**Films with (001) faces: mean nearest-neighbour distance and surface energy**

Here we compare 12 films with (001) faces. For each one the table gives the mean nearest-neighbour distance and surface energy. The values come from SevenNet-l3i5 calculations in SevenNet.

```
crystal         crystal structure    film  mean nearest-neighbour distance (Å)  surface energy (J/m²)
BaO(001)                rock salt   5.5 Å                               2.5035                   0.24
NaF(001)                rock salt   9.4 Å                               2.3363                   0.27
V4GaS8(001)                 F-43m  14.6 Å                               2.2976                   0.28
AuSn4(001)                   Ccce  10.0 Å                               2.8227                   0.29
In2Ni3Bi2(001)               C2/m  15.6 Å                               2.6229                   0.54
GdNbO4(001)                I4_1/a   5.5 Å                               1.9502                   0.70
InCuAu(001)                  Cmcm   6.8 Å                               2.7692                   0.76
YN(001)                 rock salt  12.3 Å                               2.3918                   0.93
TiO2(001)                I4_1/amd   4.8 Å                               1.9339                   0.98
VC(001)                 rock salt   4.2 Å                               1.9740                   1.19
TiSiGe(001)                  C2/c   6.5 Å                               2.6050                   1.47
Pt(001)                       fcc   4.0 Å                               2.7166                   1.80
```

The surface energy neither rises nor falls in any clear way with the mean nearest-neighbour distance here. The mean nearest-neighbour distance of In2Ni3Bi2(001) is 2.6229 Å. The mean nearest-neighbour distance of TiSiGe(001) is 2.6050 Å, nearly the same. Yet the surface energy is 0.54 J/m² for In2Ni3Bi2(001) and 1.47 J/m² for TiSiGe(001).